Band gaps computed for crystals that contain fluorine

Below are calculated values of the band gaps for 12 crystals that contain fluorine, obtained with G0W0@PBE in VASP. Before the calculations, the structures were relaxed with a different method, PBE+D3(BJ). The mean atomic mass is not a result of the calculations but follows directly from the formula.

```
crystal   structure  band gap (eV)  mean atomic mass (u)
MgF2      CdI2 type          11.02                    21
AsH4F        Cmc2_1           8.54                    16
LiYH2F2         R3m           6.33                    23
CdF2         rutile           5.55                    50
BrF3         Cmc2_1           5.30                    34
LiLaH2F2        R3m           4.53                    31
HgF2         rutile           3.31                    80
SiGeN2F2       Cmmm           3.19                    28
NaAsNF          R3m           2.54                    33
MoAsF           R3m           1.55                    63
BiTeF        P6_3mc           1.38                   119
AgAsNF          R3m           1.32                    54
```

On the whole, crystals with a larger band gap tend to have a lower mean atomic mass, although the trend is not without exceptions. CdF2 and SiGeN2F2 go against this tendency: with a band gap of 5.55 eV, CdF2 exceeds SiGeN2F2 (3.19 eV) in this respect, yet its mean atomic mass, 50 u, is higher than that of SiGeN2F2, 28 u. HgF2 and NaAsNF also go against the tendency: HgF2 has the larger band gap (3.31 eV against 2.54 eV), yet its mean atomic mass is higher than that of NaAsNF (80 u against 33 u). For the 3 crystals that contain nitrogen, the mean band gap comes to 2.35 eV, and for the rest it comes to 5.28 eV. Of all the crystals listed, MgF2 has the largest band gap (11.02 eV) and AgAsNF the smallest (1.32 eV).